For this exercise we take 6 crystals of space group I-42m that contain nitrogen and tabulate their elastic constant C13, bulk modulus, shear modulus and lattice parameter a, values that were calculated with PET-OMat-S using UPET.

```
crystal    C13 (GPa)  bulk modulus (GPa)  shear modulus (GPa)   a (Å)
AlFe6AsN2      77.88              131.90                69.53  5.2468
AlFe6PN2       95.62              162.51                75.77  5.1529
ZnGa2SnN4     112.73              145.88                84.06  4.6657
HfZnGa2N4     124.06              152.06                65.85  4.6294
Al2GaBN4      151.33              214.66               145.36  4.2745
BeAl2SiN4     144.25              203.74               141.36  4.2467
```

The lattice parameter a is largest for AlFe6AsN2, at 5.2468 Å, and smallest for BeAl2SiN4, at 4.2467 Å. There is a general tendency for the elastic constant C13 to be lower in crystals whose lattice parameter a is larger, even if not every pair follows it. One exception is Al2GaBN4 compared with BeAl2SiN4. Its lattice parameter a of 4.2745 Å exceeds the 4.2467 Å of BeAl2SiN4, while its elastic constant C13 of 151.33 GPa is higher than the 144.25 GPa of BeAl2SiN4. For the 3 crystals that contain gallium, the lattice parameter a averages 4.5232 Å, whereas the remaining crystals have a mean of 4.8821 Å.